The following table gives band gaps for 7 crystals of three elements. The values were obtained from PBEsol+D3(BJ) calculations performed with GPAW 26.7.0. All calculations start from geometries previously relaxed with PBEsol. The mean atomic mass column follows from the formulas and is not an outcome of the calculations.

| crystal | band gap (eV) | mean atomic mass (u) |
|---|---|---|
| CuAu3Sn4 (C2/m) | 0.00 | 141 |
| InCuO2 (R-3m) | 0.37 | 53 |
| GaAlP2 (R3m) | 1.39 | 40 |
| GeSn2Pb3 (Imm2) | 0.00 | 155 |
| In2TeC (R3m) | 0.00 | 92 |
| ZnSiN2 (R-3m) | 2.24 | 30 |
| GaCuSe2 (I-42d) | 0.15 | 73 |

The table shows mean atomic mass and band gap moving in opposite directions: where the mean atomic mass is higher, the band gap is mostly smaller. Of the crystals listed, 3 contain copper. Their mean band gap is 0.17 eV, while that of the others is 0.91 eV.

Measured band gaps are usually larger than those calculated with PBEsol+D3(BJ).